### Computed formation energy and Debye temperature: crystals of space group Amm2 that contain silver

PET-MAD-S 1.6 calculations in UPET give the formation energy and Debye temperature shown below for 12 crystals of space group Amm2 that contain silver.

| crystal | formation energy (eV/atom) | elastic Debye temperature (K) |
|---|---|---|
| Zn4AlGaAg2Se8 | -0.75 | 241.01 |
| In3Ag7Au2 | 0.00 | 168.19 |
| TiTaAl3Ag | -0.23 | 435.96 |
| InAg7Au2Sn2 | 0.07 | 149.31 |
| Ca2AgPb | -0.49 | 203.42 |
| Na4Ag2SbAs | -0.46 | 219.71 |
| Ca2ZnAg | -0.29 | 222.60 |
| AgRu5WMo | 0.15 | 408.71 |
| LiAg3Pd2H4 | -0.05 | 208.48 |
| Ca2InAg | -0.41 | 223.04 |
| Cs4LiAgBi2 | -0.49 | 99.73 |
| InAg9AuBi | 0.02 | 171.05 |

Sorting by the Debye temperature gives no clear trend in the formation energy. The Debye temperature spans from 99.73 K for Cs4LiAgBi2 to 435.96 K for TiTaAl3Ag. Mean Debye temperature: 162.85 K for the 3 crystals that contain gold, 251.41 K for the others.